Table of mean nearest-neighbour distance and surface energy for films with (11-20) faces

The table lists the mean nearest-neighbour distance and surface energy of 10 films with (11-20) faces, all calculated with PET-OMAD-S in UPET.

\begin{tabular}{lrrrr}
\hline
crystal & crystal structure & film & mean nearest-neighbour distance (Å) & surface energy (J/m²) \\
\hline
Pb5Se2S3(11-20) & R-3m & 4.2 Å & 2.739 & 0.264 \\
Mg2Cd3Te5(11-20) & R3m & 4.6 Å & 2.734 & 0.258 \\
CaGe2(11-20) & CdI2 type & 14.2 Å & 2.682 & 0.727 \\
MgSe(11-20) & wurtzite & 4.2 Å & 2.509 & 0.411 \\
GaInAs2(11-20) & P3m1 & 8.3 Å & 2.501 & 0.473 \\
Al2SbAs(11-20) & R3m & 8.4 Å & 2.499 & 0.615 \\
Nb2SbC(11-20) & P6\_3/mmc & 5.0 Å & 2.294 & 1.996 \\
In2AsN(11-20) & P3m1 & 3.9 Å & 2.184 & 0.310 \\
ZrHfN2(11-20) & P-6m2 & 7.9 Å & 2.143 & 2.533 \\
HfB2(11-20) & P6/mmm & 6.3 Å & 1.985 & 3.460 \\
\hline
\end{tabular}

The largest mean nearest-neighbour distance in the table, 2.739 Å, was found for Pb5Se2S3(11-20). The smallest, 1.985 Å, was found for HfB2(11-20). In most cases, a larger mean nearest-neighbour distance went with a lower surface energy. One counterexample was CaGe2(11-20), whose mean nearest-neighbour distance of 2.682 Å was larger than that of In2AsN(11-20), at 2.184 Å. Its surface energy, 0.727 J/m², was nevertheless higher than the 0.310 J/m² found for In2AsN(11-20).